For 8 films with (11-20) faces, the work function and density of states near the Fermi level were computed at the PBE+D3 level in GPAW and are listed here. All calculations started from structures that had been relaxed with PBEsol.

```
crystal	crystal structure	film	work function (eV)	DOS within 0.2 eV of the Fermi level (states/eV per atom)
Cd2SnTeSe2(11-20)	P-3m1	6.3 Å	4.463	0.39
TlAuP2(11-20)	R3m	6.1 Å	4.674	0.35
SnGeSiC(11-20)	P3m1	5.6 Å	4.808	0.34
GePb2C(11-20)	R3m	6.1 Å	3.324	0.32
ZnGeAsP(11-20)	R3m	5.9 Å	5.115	0.28
SrAl2Si2(11-20)	P-3m1	6.3 Å	3.796	0.25
BiSb3(11-20)	R3m	4.4 Å	4.083	0.24
In2AgAuO4(11-20)	P-6m2	8.2 Å	4.504	0.09
```

The work function did not follow the density of states near the Fermi level in any clear way here. The largest work function in the table was found for ZnGeAsP(11-20), at 5.115 eV. The smallest work function was that of GePb2C(11-20), at 3.324 eV.